### How crystals that contain magnesium compare in effective hole mass and density

Here are 15 crystals that contain magnesium, each with its effective hole mass and density. The numbers come from calculations with PBE, run in Quantum ESPRESSO 7.5.

| crystal | structure | hole mass (mₑ) | density (g/cm³) |
|---|---|---|---|
| MgAl2O4 | spinel | 2.734 | 3.5 |
| BaMgC2O6 | R-3m | 1.896 | 3.7 |
| MgGeO2 | C2/m | 1.451 | 3.2 |
| LiMg6GaO8 | P4/mmm | 1.411 | 3.8 |
| Mg4ZrN4 | P-43m | 1.264 | 3.4 |
| Mg3ZnO4 | R-3m | 1.115 | 4.3 |
| Mg2Zn3O5 | R3m | 0.823 | 4.4 |
| Mg3Zn2CdS6 | P3m1 | 0.638 | 3.1 |
| MgZn3CdO5 | R3m | 0.614 | 5.2 |
| Mg5Te3Se2 | R3m | 0.507 | 3.5 |
| CaMg2N2 | P-3m1 | 0.457 | 2.9 |
| Mg3Te2Se | P3m1 | 0.456 | 3.5 |
| Mg3Cd3Se5S | P3m1 | 0.413 | 4.2 |
| MgCd3S4 | P-4m2 | 0.403 | 4.0 |
| MgMnTe2 | Pmn2_1 | 0.339 | 4.2 |

For this set of crystals, the effective hole mass does not track the density. The density spans a range from 2.9 g/cm³ for CaMg2N2 to 5.2 g/cm³ for MgZn3CdO5.